# The lattice parameter a and maximum atomic spin moment of crystals with the rutile structure

The table below holds 7 crystals with the rutile structure. Its columns give the lattice parameter a and maximum atomic spin moment. The values come from calculations with PBEsol in GPAW.

\begin{tabular}{lrr}
\hline
crystal & a (Å) & max. spin moment of an atom (μB) \\
\hline
VSe2 & 5.98 & 0.3 \\
CuF2 & 4.59 & 0.6 \\
FePb2 & 6.46 & 1.2 \\
MoO2 & 4.62 & 1.6 \\
NiF2 & 4.64 & 1.6 \\
VF2 & 4.75 & 2.6 \\
MnF2 & 4.88 & 4.4 \\
\hline
\end{tabular}

FePb2 has the largest lattice parameter a here, 6.46 Å. CuF2 has the smallest, 4.59 Å. For these crystals, the lattice parameter a and the maximum atomic spin moment appear unrelated. Split the table into two groups. The 4 crystals that contain fluorine average 4.71 Å in lattice parameter a. The rest average 5.69 Å.